### Young's modulus and Poisson's ratio of crystals of two elements

For 15 crystals of two elements I have put together the Young's modulus and Poisson's ratio below. None of these numbers are measured. They come from PBEsol calculations run in VASP.

```
crystal   structure  Young's modulus (GPa)  Poisson's ratio
HgH2         rutile                  17.45            0.296
SrCl2          Pnnm                  17.47            0.245
KC             Immm                  19.80            0.340
KBr       rock salt                  20.82            0.277
Bi4Te3         R-3m                  57.73            0.265
InP        wurtzite                  82.57            0.293
BeTe       wurtzite                  99.21            0.225
ZrZn3    Cu3Au type                 134.66            0.295
Si7Ge         P-4m2                 148.72            0.227
MnO2          Fd-3m                 172.29            0.240
AuPt3    Cu3Au type                 176.40            0.386
Nb3Al5         Pmmm                 188.76            0.277
AlRe3         Fm-3m                 280.50            0.354
TiIr3        I4/mmm                 471.57            0.256
RhRu         P4/mmm                 499.13            0.243
```

If you sort the crystals by Young's modulus, the Poisson's ratio jumps around without any clear trend. The Poisson's ratio ranges from 0.225 for BeTe up to 0.386 for AuPt3.